## Computed elastic constant C12, density and elastic constant C33 of selected crystals of space group P3m1

The table below lists the elastic constant C12, density and elastic constant C33 of 9 crystals of space group P3m1, calculated with MACE-MPA-0 in MACE 0.3.16.

| crystal | C12 (GPa) | density (g/cm³) | C33 (GPa) |
|---|---|---|---|
| NbWC | 174 | 12.2 | 402.61 |
| SiSnC4 | 157 | 5.2 | 369.63 |
| Hf3Ta3Al2C4 | 112 | 11.5 | 288.59 |
| CaTiSO2 | 100 | 3.6 | 196.49 |
| CuAuSnBi | 63 | 10.7 | 106.29 |
| MgZn2HgS4 | 45 | 4.4 | 109.68 |
| Mg3Zn2CdSe6 | 36 | 4.1 | 85.28 |
| Cd5HgTe6 | 29 | 5.7 | 58.50 |
| Ge3Sn2Pb3 | 27 | 6.7 | 35.26 |

The elastic constant C12 and the elastic constant C33 tend to rise together: a higher elastic constant C12 usually comes with a higher elastic constant C33. CuAuSnBi goes against this trend. Its elastic constant C12 is higher than that of MgZn2HgS4, 63 GPa against 45 GPa. Yet its elastic constant C33 is lower, 106.29 GPa against 109.68 GPa. The elastic constant C12 is highest for NbWC and lowest for Ge3Sn2Pb3, with values of 174 GPa and 27 GPa. The 3 crystals that contain carbon have a mean elastic constant C12 of 148 GPa, and the others one of 50 GPa. The calculations say nothing about whether all of these crystals can be made. A number of them are known only in theory.